### Calculated values of distance to the site's neighbours and change in volume per atom across point defects in crystals that contain platinum

This table summarises the distance to the site's neighbours and change in volume per atom of 9 point defects in crystals that contain platinum. Each value comes from a CHGNet 0.3.0 calculation run in the chgnet package.

<table>
<tr><th>crystal</th><th>crystal structure</th><th>defect</th><th>mean distance to neighbours (Å)</th><th>change in volume (%)</th></tr>
<tr><td>VPt3</td><td>I4/mmm</td><td>6.67% Au</td><td>2.81</td><td>1.1</td></tr>
<tr><td>PdPt4</td><td>C2/m</td><td>3.57% Ni, +0.5% biaxial strain in the (001) plane</td><td>2.76</td><td>-0.7</td></tr>
<tr><td>Mn2Ni5Pt</td><td>P4/mmm</td><td>10% Cu</td><td>2.55</td><td>0.8</td></tr>
<tr><td>Pt2Ge</td><td>P31m</td><td>Bi-doped, cell of 54 atoms</td><td>2.99</td><td>2.8</td></tr>
<tr><td>FePt3</td><td>P4/mmm</td><td>Au-doped, cell of 32 atoms</td><td>2.79</td><td>0.7</td></tr>
<tr><td>Cu3Pt</td><td>Cu3Au type</td><td>11.1% Fe</td><td>2.60</td><td>-0.8</td></tr>
<tr><td>VPtSi</td><td>half-Heusler</td><td>25% Al</td><td>2.57</td><td>1.4</td></tr>
<tr><td>FeNiPt</td><td>P3m1</td><td>11.1% Co, −1% biaxial strain in the (0001) plane</td><td>2.60</td><td>0.0</td></tr>
<tr><td>Pt2Sn3</td><td>P6_3/mmc</td><td>4.17% Al</td><td>2.98</td><td>-1.0</td></tr>
</table>

Sorting by distance to the site's neighbours does not bring the change in volume per atom into any recognisable order.